### Crystals that contain tin: minimum direct gap, density and volume per atom

The table below lists the minimum direct gap, density and volume per atom of 6 crystals that contain tin, calculated with LDA in CP2K. As a rule, LDA underestimates volumes slightly compared with measurements, and the densities come out slightly too high as a result.

```
crystal  structure  minimum direct gap (eV)  density (g/cm³)  volume per atom (Å³)
Si4Sn        I-4m2                    0.207            3.505                21.892
Si3Sn        P-4m2                    0.512            3.744                22.506
ZrSnS4        P3m1                    1.398            4.367                21.431
GeSnTeS        R3m                    0.216            5.910                24.655
SnTe           R3m                    0.192            6.682                30.607
Sn3N4        Fd-3m                    0.970            7.668                12.751
```

As a rule, a larger minimum direct gap goes with a smaller volume per atom in this table, with some exceptions. Compare Si3Sn and Si4Sn: the minimum direct gap is larger for Si3Sn (0.512 eV, against 0.207 eV), but the volume per atom is larger (22.506 Å³, against 21.892 Å³). The minimum direct gap ranges from 0.192 eV for SnTe to 1.398 eV for ZrSnS4.